Tabulated are calculated elastic constant C11 and longitudinal speed of sound (MACE-MPA-0, MACE) for 15 crystals that contain aluminium.

| crystal | structure | C11 (GPa) | longitudinal speed of sound (km/s) |
|---|---|---|---|
| Al3CoNiIr | P3m1 | 322 | 5.9 |
| AlGaIn2Sb4 | R3m | 77 | 3.7 |
| Al3As2P | I-4m2 | 148 | 6.5 |
| GdAl3Ni | I4mm | 146 | 5.3 |
| Al4GaP5 | I-4m2 | 162 | 7.5 |
| ZrAl3 | Cu3Au type | 170 | 6.7 |
| AlGaO3 | R32 | 410 | 8.6 |
| ScAl2InSe6 | R3 | 96 | 4.3 |
| Al3GaS6 | R3 | 160 | 6.8 |
| TiAlAgTe4 | I-4 | 19 | 2.3 |
| InAlN2 | P3m1 | 232 | 6.6 |
| TaAlN2 | P-3m1 | 534 | 6.8 |
| AlAgSnTe4 | I-4 | 34 | 2.8 |
| Al3CoAg2 | P3m1 | 147 | 4.8 |
| Sc2AlInS6 | R3 | 127 | 6.0 |

The longitudinal speed of sound ranges from 2.3 km/s for TiAlAgTe4 to 8.6 km/s for AlGaO3. Crystals with a higher elastic constant C11 mostly have a higher longitudinal speed of sound as well. Compared with Al3GaS6, Al3CoNiIr has a higher elastic constant C11, 322 GPa against 160 GPa, but a lower longitudinal speed of sound, 5.9 km/s against 6.8 km/s. Likewise, the higher elastic constant C11 of InAlN2 relative to Al4GaP5 (232 GPa vs. 162 GPa) coincides with a lower longitudinal speed of sound (6.6 km/s vs. 7.5 km/s). Crystals that contain silver (3 in total) average 3.3 km/s in longitudinal speed of sound, the others 6.2 km/s.

Calculations of this kind cannot confirm that every crystal here can be made. Some exist only on paper.